Mean nearest-neighbour distance and formation energy for a set of crystals of space group Cmmm

We calculated the mean nearest-neighbour distance and formation energy of 16 crystals of space group Cmmm. The method was r2SCAN, and the program was the unnamed code. The results fill the table below.

| crystal | mean nearest-neighbour distance (Å) | formation energy (eV/atom) |
|---|---|---|
| W2SiGe | 2.5490 | 0.412 |
| Ga2AgAs2 | 2.6718 | 0.165 |
| Ta2Se5 | 2.5019 | −0.482 |
| W2MoSe9 | 2.4590 | 0.128 |
| KBiF4 | 2.3118 | −2.658 |
| Ge3Sn | 2.6851 | 0.319 |
| Ta2Ag | 2.7730 | 0.331 |
| WSiO4 | 1.8067 | −2.377 |
| Mg2NiH4 | 1.7169 | −0.184 |
| TiNb3O8 | 1.9857 | −2.900 |
| Ba3Zr2SnO9 | 2.2511 | −3.233 |
| NbW | 2.7861 | −0.040 |
| TaW3 | 2.7378 | −0.061 |
| FeNiF4 | 1.9883 | −2.303 |
| WMo | 2.7292 | 0.003 |
| TaSeO | 2.2252 | −1.645 |

Sort the crystals by formation energy, and the mean nearest-neighbour distance mostly climbs along with it. W2SiGe and NbW go against the trend. The formation energy is 0.412 eV/atom for W2SiGe and −0.040 eV/atom for NbW. But the mean nearest-neighbour distance is 2.5490 Å for W2SiGe and 2.7861 Å for NbW, so it is smaller for W2SiGe. 4 crystals in the table contain oxygen. Their mean formation energy is −2.539 eV/atom. For the rest, it is −0.364 eV/atom. The formation energy ranges from −3.233 eV/atom for Ba3Zr2SnO9 up to 0.412 eV/atom for W2SiGe.